Films that contain germanium: ionisation energy and band gap

Using PBEsol in the unnamed code, we calculated the ionisation energy and band gap of 6 films that contain germanium, and the results are listed below.

| crystal | crystal structure | film | ionisation energy (eV) | band gap (eV) |
|---|---|---|---|---|
| SiGeO4(010) | Cmmm | 12.2 Å | 7.81 | 2.37 |
| GeO2(101) | rutile | 7.3 Å | 7.32 | 2.25 |
| TiGeO4(100) | Cmmm | 12.8 Å | 7.60 | 1.58 |
| SiGe(110) | zinc blende | 13.7 Å, H-capped | 4.41 | 0.81 |
| GeSn4Te5(100) | I4 | 14.7 Å | 4.32 | 0.44 |
| Ge4Sn2Te3Se3(010) | Cm | 12.5 Å | 4.58 | 0.42 |

On the whole, ionisation energy and band gap go together here: where the ionisation energy is higher, the band gap is usually larger too. Exceptions exist. Take TiGeO4(100): its ionisation energy, 7.60 eV, is higher than that of GeO2(101), 7.32 eV. Yet its band gap, 1.58 eV, is smaller than that of GeO2(101), 2.25 eV.